Films that contain boron: ionisation energy, mean nearest-neighbour distance and minimum direct gap

What follows is a table of 13 films that contain boron, each given with its ionisation energy, mean nearest-neighbour distance and minimum direct gap. None of these figures was measured: they come from calculations with PBE, carried out in Quantum ESPRESSO 7.5.

| crystal | crystal structure | film | ionisation energy (eV) | mean nearest-neighbour distance (Å) | minimum direct gap (eV) |
|---|---|---|---|---|---|
| AlBAs2(11-20) | R3m | 9.3 Å | 4.9 | 2.17 | 0.87 |
| In2B2AsP3(11-20) | – | 7 Å, As at the surface | 4.8 | 2.12 | 0.88 |
| InBP2(11-20) | – | 7 Å, P at the surface | 4.8 | 2.10 | 1.00 |
| BP(110) | zinc blende | 11.3 Å | 5.6 | 1.94 | 1.11 |
| LiBC(11-20) | P6_3/mmc | 6.9 Å | 4.5 | 1.73 | 1.08 |
| B2PN(11-20) | R3m | 8.7 Å | 4.9 | 1.64 | 1.02 |
| AlBN2(11-20) | P3m1 | 7.2 Å | 5.0 | 1.60 | 2.47 |
| B4AsPN2(11-20) | R3m | 5.9 Å | 5.0 | 1.60 | 0.85 |
| LiGeBO4(100) | I-4 | 11.4 Å | 7.2 | 1.58 | 3.48 |
| NbBO4(110) | I4_1/amd | 6.7 Å | 7.8 | 1.58 | 2.78 |
| AlB3N4(11-20) | P3m1 | 6.8 Å | 5.4 | 1.55 | 2.27 |
| LiBC5(010) | Amm2 | 11.5 Å | 5.2 | 1.53 | 1.14 |
| BN(10-10) | wurtzite | 6.6 Å | 5.8 | 1.42 | 4.63 |

Among these crystals, AlBAs2(11-20) has the largest mean nearest-neighbour distance, at 2.17 Å, and BN(10-10) the smallest, at 1.42 Å. A larger minimum direct gap usually goes along with a smaller mean nearest-neighbour distance, although the pattern is not strict. The tendency does not hold everywhere. For BP(110), the minimum direct gap is 1.11 eV, above the 0.85 eV of B4AsPN2(11-20), but the mean nearest-neighbour distance of BP(110), 1.94 Å, is larger than that of B4AsPN2(11-20), 1.60 Å.